## Table of mean nearest-neighbour distances for crystals of space group P6_3/mcm

For this report I calculated the mean nearest-neighbour distances of 12 crystals of space group P6_3/mcm with PBE, using VASP 6.6.1, and the results are collected in the table. The mean atomic mass follows from the formula of each crystal and was not obtained from the calculations.

| crystal | mean nearest-neighbour distance (Å) | mean atomic mass (u) |
|---|---|---|
| La5Sb3 | 3.2607 | 132 |
| Zr5Bi3Sb | 2.9752 | 134 |
| Zr5Bi3As | 2.9077 | 129 |
| Zr5CuPb3 | 2.8680 | 127 |
| Zr5Bi3P | 2.8508 | 124 |
| Ta3SnTe6 | 2.8416 | 143 |
| Ba3C | 2.8160 | 106 |
| Zr5Si3 | 2.7511 | 68 |
| Zr3Ta2Si3 | 2.7128 | 90 |
| Zr3Mo2Si3 | 2.6861 | 69 |
| Ta5As6 | 2.6064 | 123 |
| Ti3V2Ge3 | 2.5645 | 58 |

At the top of the range for mean nearest-neighbour distance is La5Sb3 with 3.2607 Å, and at the bottom is Ti3V2Ge3 with 2.5645 Å. In general I found that a larger mean nearest-neighbour distance goes together with a higher mean atomic mass, but not in every case.

An example that breaks the pattern is Zr5Bi3As compared with Ta3SnTe6. Its mean nearest-neighbour distance (2.9077 Å) is larger than that of Ta3SnTe6 (2.8416 Å), and still its mean atomic mass (129 u) is lower than the 143 u of Ta3SnTe6. A further exception in my data is Zr5Si3 compared with Ta5As6. Although the mean nearest-neighbour distance of Zr5Si3 is larger (2.7511 Å, against 2.6064 Å for Ta5As6), its mean atomic mass is lower, at 68 u compared with 123 u.